## Densities of states near the Fermi level across crystals of space group Pm that contain germanium

The table below collects the densities of states near the Fermi level for 7 crystals of space group Pm that contain germanium, computed with PBE in FLEUR. One thing to keep in mind is that the structures were relaxed beforehand with a different method, PBEsol. Keep in mind that the mean atomic mass is not an output of the calculations, because the formula fixes it.

```
crystal,mean atomic mass (u),DOS within 0.2 eV of the Fermi level (states/eV per atom)
Ti3NbSi3Ge,49,0.583
Co2Pd2Si3Ge,61,0.316
Ni3PdGe4,72,0.287
Ni2PdRuGe4,77,0.316
Zr2Hf2Si3Ge,87,0.263
NiIr3Si2Ge2,105,0.274
Pt4SiGe3,128,0.243
```

As a rough rule in this table, a higher mean atomic mass goes along with a lower density of states near the Fermi level, with some exceptions. One exception is Ni2PdRuGe4 against Ni3PdGe4: Ni2PdRuGe4 has the higher mean atomic mass (77 u against 72 u), yet its density of states near the Fermi level is higher, 0.316 states/eV per atom against 0.287 states/eV per atom. Of all the crystals here, Ti3NbSi3Ge gives the highest density of states near the Fermi level, 0.583 states/eV per atom, and Pt4SiGe3 the lowest density of states near the Fermi level, 0.243 states/eV per atom.